Table of maximum gap near the Fermi level, distance to the site's neighbours and change in volume per atom for point defects in crystals that contain tin

Each of the 10 point defects in crystals that contain tin below is given with its maximum gap near the Fermi level, distance to the site's neighbours and change in volume per atom. These were calculated with r2SCAN+D3(BJ) in the unnamed code.

```
crystal    crystal structure                      defect  max. gap near the Fermi level (eV)  mean distance to neighbours (Å)  change in volume (%)
CdSnO3                  Pnma                    4.17% Se                                 1.0                           2.4482                 3.798
SnO2                    Pbcn                     6.25% F                                 1.6                           2.2111                 2.998
Cu2ZnSnS4                I-4  As-doped, cell of 32 atoms                                 0.3                           2.5061                 2.487
MgSnAsP           I2_12_12_1  Ca-doped, cell of 40 atoms                                 1.4                           2.7793                 1.491
Mg2SiSnO6                 R3  Al-doped, cell of 40 atoms                                 4.4                           1.9169                 1.280
CdSn2O3                 C2/m   N-doped, cell of 36 atoms                                 0.6                           2.1552                 1.227
SnC                   P6_3mc   B-doped, cell of 36 atoms                                 0.9                           2.2052                 0.800
Ga2SnI6                   R3  Bi-doped, cell of 36 atoms                                 1.8                           3.2775                 0.048
ZrPdSn          half-Heusler  Al-doped, cell of 24 atoms                                 0.6                           2.6798                -0.696
SnS2                  P6_3mc                      25% Se                                 0.8                           2.5383                -1.693
```

In this table, the maximum gap near the Fermi level does not clearly track the change in volume per atom. Of these crystals, Al-doped Mg2SiSnO6 has the largest maximum gap near the Fermi level, at 4.4 eV. As-doped Cu2ZnSnS4 has the smallest maximum gap near the Fermi level, at 0.3 eV.